Using VASP 6.6.1, I obtained the shear modulus and longitudinal speed of sound of 12 crystals of space group R-3m that contain molybdenum at the PBEsol level. These calculated values are listed in the table.

| crystal | shear modulus (GPa) | longitudinal speed of sound (km/s) |
|---|---|---|
| ZrMoSi2 | 43.26 | 5.9 |
| TiMo3 | 83.99 | 6.2 |
| NaMoO2 | 94.18 | 6.9 |
| Ta2Mo3 | 104.16 | 5.4 |
| NbMo2B6 | 168.53 | 8.5 |
| TaMo2B6 | 179.18 | 7.8 |
| Ta2MoB6 | 192.83 | 7.3 |
| TiMo2B6 | 193.54 | 9.2 |
| Nb2MoB6 | 197.05 | 8.9 |
| V2MoB6 | 219.90 | 10.0 |
| MoB3 | 230.53 | 10.0 |
| Ti2MoB6 | 249.42 | 10.5 |

I observe a general tendency for the longitudinal speed of sound to be higher in crystals whose shear modulus is higher, with some exceptions. An exception is Ta2Mo3: its shear modulus of 104.16 GPa is higher than that of TiMo3 (83.99 GPa), but its longitudinal speed of sound is lower, 5.4 km/s compared with 6.2 km/s.

In the series V2MoB6 10.0 km/s, Nb2MoB6 8.9 km/s, Ta2MoB6 7.3 km/s, where only one element changes down a group, the longitudinal speed of sound falls at every step. The mean longitudinal speed of sound is 9.0 km/s among the 8 crystals that contain boron and 6.1 km/s among those that do not.